## Calculated mean nearest-neighbour distance and formation energy across crystals that contain tin

Calculations with r2SCAN in VASP supply the mean nearest-neighbour distance and formation energy of 10 crystals that contain tin, which the following table sets side by side.

```
crystal,structure,mean nearest-neighbour distance (Å),formation energy (eV/atom)
GaCuSn2O6,R3,2.01,-1.5837
MgCd2SnO4,P3m1,2.13,-1.4671
SrSnP,P4/nmm,2.66,-0.8709
Cu2SnS3,Cc,2.31,-0.4336
Ni2Pd4GeSn2,Pm,2.48,-0.3524
CdSn2Te3,P-3m1,3.12,-0.3055
Sn2Sb2Te4Se,Cm,2.87,-0.1787
GeSnSb4Te8,P2/m,2.95,-0.0028
Si4Ge3Sn5,P3m1,2.52,0.1612
Si3Sn4Pb9,P3m1,2.81,0.2822
```

Crystals with a larger mean nearest-neighbour distance mostly have a higher formation energy as well. The trend does not hold for CdSn2Te3 and Si4Ge3Sn5. The mean nearest-neighbour distance of CdSn2Te3 (3.12 Å) exceeds that of Si4Ge3Sn5 (2.52 Å), while the formation energy of CdSn2Te3 (-0.3055 eV/atom) is lower than the 0.1612 eV/atom of Si4Ge3Sn5.